## Results for crystals of the CsCl type: product of resistivity and mean free path and Drude plasma energy

We calculate the product of resistivity and mean free path and Drude plasma energy of 7 crystals of the CsCl type with WC, using Elk, and collect the results in the table below. We first relax all structures with PBEsol and then run the calculations on them. We compute the mean atomic mass from the formula rather than from the simulations.

```
crystal  resistivity × mean free path (×10⁻¹⁶ Ω m²)  mean atomic mass (u)  Drude plasma energy (eV)
AlIr                                           23.2                   110                     4.361
AlCo                                           17.2                    43                     4.022
AlRh                                           16.9                    65                     4.939
GaCo                                           13.8                    64                     4.251
TaMo                                            6.6                   138                     8.200
TaW                                             6.2                   182                     8.234
VW                                              5.9                   117                     7.892
```

The Drude plasma energy is highest for TaW, at 8.234 eV, and lowest for AlCo, at 4.022 eV. The mean atomic mass and the Drude plasma energy tend to move together: where the mean atomic mass is higher, the Drude plasma energy is usually higher too.

AlIr departs from this tendency. Its mean atomic mass is higher than that of AlRh (110 u against 65 u), but its Drude plasma energy is lower (4.361 eV against 4.939 eV). The series AlCo 4.022 eV, AlRh 4.939 eV, AlIr 4.361 eV replaces one element by its heavier group neighbours, and the Drude plasma energy goes up and down along the way. The 3 crystals that contain aluminium have a mean Drude plasma energy of 4.441 eV, and the others have one of 7.144 eV.